Table of defect formation energy and maximum shift of a host atom for phosphorus vacancies

The defect formation energy and maximum shift of a host atom in this table belong to 20 phosphorus vacancies and result from calculations with r2SCAN in VASP.

```
crystal	crystal structure	defect	defect formation energy (eV)	max. shift of a host atom (Å)
AlGaInSb2P	C222_1	P vacancy, cell of 23 atoms	2.984	0.898
Al2InP3	Pmm2	P vacancy (site 3 of 4), cell of 23 atoms	3.973	0.807
In3AsPN	P3m1	P vacancy, cell of 23 atoms	2.160	0.630
AlInSbP	R3m	P vacancy, cell of 27 atoms	3.230	0.555
Ga2PN	P3m1	P vacancy (site 1 of 2), cell of 31 atoms	2.011	0.501
GaIn3P4	P3m1	P vacancy (site 3 of 8), cell of 47 atoms	3.559	0.496
AlIn3P4	P-43m	P vacancy, cell of 31 atoms	3.373	0.454
Al3SbPN	Cm	P vacancy, cell of 35 atoms	3.449	0.425
B2PN	R3m	P vacancy, cell of 51 atoms	2.409	0.384
Al5InP6	P3m1	P vacancy (site 5 of 6), cell of 47 atoms	4.591	0.370
Na3P	P6_3/mmc	P vacancy, cell of 23 atoms	3.353	0.358
GaP	R-3m	P vacancy, cell of 27 atoms	3.000	0.334
SrCuP	P6_3/mmc	P vacancy, cell of 23 atoms	4.042	0.265
B3PN2	P3m1	P vacancy, cell of 23 atoms	2.474	0.207
CaPd2P2	I4/mmm	P vacancy, cell of 24 atoms	1.814	0.170
AlP	zinc blende	P vacancy, cell of 53 atoms	4.666	0.136
Sr3P4	Fdd2	P vacancy (8-fold site), cell of 27 atoms	1.845	0.127
TaWMoP3	P3m1	P vacancy (next to 3 Mo and 3 Ta), cell of 23 atoms	3.643	0.110
Ta2WMoP4	Cm	P vacancy (next to 1 Mo, 2 Ta and 3 W), cell of 23 atoms	3.683	0.093
Nb2PC	P6_3/mmc	P vacancy, cell of 31 atoms	2.558	0.051
```

The defect formation energy and the maximum shift of a host atom show no clear relation in this table. Of all entries, the P vacancy in AlP shows the highest defect formation energy (4.666 eV) and the P vacancy in CaPd2P2 the lowest (1.814 eV).

For the defect energies, we use neutral defects and exchange atoms with the pure elements.